Below you will find 7 crystals of space group P-3m1 that contain sulfur. Their mean nearest-neighbour distance, density and density of states near the Fermi level were calculated with PBEsol, and SIESTA 5.4.2 was the program used.

| crystal | mean nearest-neighbour distance (Å) | density (g/cm³) | DOS within 0.2 eV of the Fermi level (states/eV per atom) |
|---|---|---|---|
| LiFeS2 | 2.341 | 3.8 | 0.88 |
| Y2PTe2S | 2.774 | 5.8 | 0.84 |
| LiTiS2 | 2.471 | 3.2 | 0.49 |
| LiVS2 | 2.407 | 3.5 | 0.44 |
| Hg2SnS3 | 2.761 | 8.0 | 0.17 |
| Ba2TiSbS6 | 2.650 | 4.4 | 0.17 |
| Hg2PbS3 | 2.776 | 8.8 | 0.11 |

Among these crystals, Hg2PbS3 has the largest mean nearest-neighbour distance (2.776 Å). The smallest value, 2.341 Å, is found for LiFeS2. One trend stands out: when the density is higher, the mean nearest-neighbour distance is in most cases larger too. Not every pair follows it. Compare LiFeS2 and LiTiS2: the density of LiFeS2 is 3.8 g/cm³, that of LiTiS2 is 3.2 g/cm³, but for the mean nearest-neighbour distance we find 2.341 Å for LiFeS2 and 2.471 Å for LiTiS2, so the mean nearest-neighbour distance of LiFeS2 is smaller.